The degree of spin polarisation near the Fermi level and net spin moment per atom of crystals of two elements

I used PySCF 2.15.1 with LDA to calculate the degree of spin polarisation near the Fermi level and net spin moment per atom for 8 crystals of two elements. The table gives the values I obtained. Before these calculations, I had relaxed the crystal structures with PBE. The mean atomic mass follows from the formula of each crystal and was not obtained from the calculations.

```
crystal  structure  degree of spin polarisation (%)  net moment per atom (μB)  mean atomic mass (u)
FeSi     NiAs type                             18.9                       0.4                    42
MnGa        P4/mmm                             30.1                       1.3                    62
GdCo5       P6/mmm                             78.7                       2.4                    75
LaCo5       P6/mmm                             80.1                       1.2                    72
NdS      rock salt                             91.0                       1.9                    88
NdSe     rock salt                             92.5                       1.9                   112
DyBi     rock salt                             95.2                       2.5                   186
TmN      rock salt                             98.2                       1.0                    91
```

When I compared the degree of spin polarisation near the Fermi level with the mean atomic mass, a higher degree of spin polarisation near the Fermi level was most of the time linked to a higher mean atomic mass. An example that breaks the pattern is LaCo5 compared with GdCo5. Its degree of spin polarisation near the Fermi level (80.1 %) is higher than that of GdCo5 (78.7 %), and still its mean atomic mass (72 u) is lower than the 75 u of GdCo5. Of all the crystals in the table, TmN has the highest degree of spin polarisation near the Fermi level (98.2 %) and FeSi the lowest (18.9 %).